The following values of the densities refer to 6 crystals that contain rhodium and were obtained from BLYP calculations performed with VASP. The mean atomic mass in the table is not a result of the calculations but follows directly from the chemical formula.

```
crystal	structure	density (g/cm³)	mean atomic mass (u)
PtRh	rock salt	13.5	149.00
AgRh	WC type	10.4	105.39
NbRh	P4/mmm	9.8	97.91
CeRh3B2	P6/mmm	9.2	78.41
RhO2	fluorite	7.3	44.97
LaRhGe3	I4mm	7.1	91.94
```

In general, a higher density goes together with a higher mean atomic mass in this set, although the relation is not strict. The tendency does not hold for CeRh3B2 and LaRhGe3. With a density of 9.2 g/cm³, CeRh3B2 exceeds LaRhGe3 (7.1 g/cm³) in this respect, but its mean atomic mass of 78.41 u is lower than that of LaRhGe3, which is 91.94 u. For LaRhGe3, the volume per atom is 21.60 Å³, while for CeRh3B2 it is 14.16 Å³. This difference accounts for the lower density of LaRhGe3, despite its heavier atoms. With 13.5 g/cm³, PtRh shows the highest density of the set, while LaRhGe3, with 7.1 g/cm³, shows the lowest.